# Point defects in crystals that contain magnesium: outward shift of the neighbours and maximum shift of a host atom

The table holds calculated outward shift of the neighbours and maximum shift of a host atom for 13 point defects in crystals that contain magnesium. All runs used SevenNet-0 in SevenNet 0.13.0.

\begin{tabular}{lrrrr}
\hline
crystal & crystal structure & defect & mean outward shift of neighbours (Å) & max. shift of a host atom (Å) \\
\hline
Mg2Zn3O5 & R3m & Zn vacancy (site 2 of 3), cell of 29 atoms & 0.3 & 0.33 \\
RbKMg2F6 & P4/mmm & K-on-Mg antisite, cell of 30 atoms & 0.3 & 0.30 \\
MgCo2S4 & spinel & Co vacancy, cell of 27 atoms & 0.1 & 0.26 \\
MgZn3Cd2O6 & C222 & Cd-on-Zn antisite (site 2 of 2), cell of 24 atoms & 0.2 & 0.18 \\
MgZn3O4 & Pm-3m & Zn vacancy, cell of 31 atoms & 0.1 & 0.15 \\
MgS & P3m1 & S-on-Mg antisite (site 7 of 8), cell of 64 atoms & 0.1 & 0.14 \\
MgSiN2 & P3m1 & Mg vacancy, cell of 35 atoms & 0.0 & 0.12 \\
Mg5Hg3 & P6\_3/mcm & Hg vacancy, cell of 31 atoms & 0.0 & 0.12 \\
MgO & wurtzite & O vacancy, cell of 35 atoms & 0.0 & 0.07 \\
RbMgF3 & cubic perovskite & Rb vacancy, cell of 39 atoms & 0.0 & 0.06 \\
CaMg2Bi2 & P-3m1 & Mg-on-Ca antisite, cell of 30 atoms & 0.0 & 0.05 \\
NaMgVO4 & Cmcm & V-on-Mg antisite, cell of 28 atoms & 0.0 & 0.04 \\
Mg3ZnO4 & R-3m & Mg-on-Zn antisite, cell of 32 atoms & 0.0 & 0.03 \\
\hline
\end{tabular}

For maximum shift of a host atom, the range runs from 0.03 Å for the Mg-on-Zn antisite in Mg3ZnO4 up to 0.33 Å for the Zn vacancy in Mg2Zn3O5. Crystals with a larger outward shift of the neighbours mostly have a larger maximum shift of a host atom as well, though not in every case. The Cd-on-Zn antisite in MgZn3Cd2O6 and the Co vacancy in MgCo2S4 do not fit the tendency. With 0.2 Å against 0.1 Å, the Cd-on-Zn antisite in MgZn3Cd2O6 has the larger outward shift of the neighbours, while its maximum shift of a host atom of 0.18 Å is smaller than the 0.26 Å of the Co vacancy in MgCo2S4.